**Table of volume per atom and band gap for crystals that contain strontium**

For 9 crystals that contain strontium I calculated the volume per atom and band gap with rSCAN, running the calculations in VASP. The results are in the table that follows. The mean atomic mass is given by the formula and does not depend on the calculations.

| crystal | structure | mean atomic mass (u) | volume per atom (Å³) | band gap (eV) |
|---|---|---|---|---|
| BaSrPt10 | P6/mmm | 181 | 19.08 | 0.000 |
| SrSn3Te4 | Pm-3m | 119 | 33.87 | 0.365 |
| RbSr2AsI2 | P-6m2 | 98 | 39.73 | 1.148 |
| SrHfO3 | I4/mcm | 63 | 13.53 | 4.664 |
| Sr2HfSnO6 | I4/m | 57 | 13.39 | 4.963 |
| BaSrZr2O6 | Fm-3m | 50 | 14.54 | 3.783 |
| SrZrO3 | cubic perovskite | 45 | 14.24 | 3.865 |
| BaSrTi2O6 | Fm-3m | 42 | 12.34 | 2.172 |
| Sr2ZrTiO6 | P4mm | 41 | 13.20 | 2.954 |

On the whole, the volume per atom is larger where the mean atomic mass is higher, though not in every case. The tendency does not hold for BaSrPt10 and RbSr2AsI2. The mean atomic mass of BaSrPt10 is 181 u and that of RbSr2AsI2 is 98 u, but the volume per atom of BaSrPt10, 19.08 Å³, is smaller than the 39.73 Å³ of RbSr2AsI2. The same kind of exception occurs with SrHfO3 and BaSrZr2O6. Although SrHfO3 has a higher mean atomic mass (63 u, versus 50 u for BaSrZr2O6), its volume per atom is smaller, namely 13.53 Å³ versus 14.54 Å³.